I ran HSEsol calculations in VASP 6.6.1 for 9 crystals of space group P2_1, and the table collects their band gaps. Before these calculations, the structures had been relaxed with PBE. The mean atomic mass column comes from the chemical formula alone.

```
crystal   mean atomic mass (u)  band gap (eV)
SiCO4                    17.35          7.956
AlPO4                    20.33          7.267
SiGeO4                   27.45          5.873
SiGeN2O                  28.95          5.158
ScAlInN3                 38.13          3.458
CaSnF4                   39.13          4.834
SrSnF4                   47.05          4.696
BaSnF4                   55.34          5.011
CoIrSi2                  76.83          0.000
```

Band gap ranges from 0.000 eV for CoIrSi2 up to 7.956 eV for SiCO4. Sorting by band gap puts the crystals roughly, but not exactly, in order of falling mean atomic mass. One case against the trend: for BaSnF4 the band gap is 5.011 eV and the mean atomic mass is 55.34 u, for ScAlInN3 the band gap is 3.458 eV and the mean atomic mass is 38.13 u. The larger band gap here comes with the higher mean atomic mass.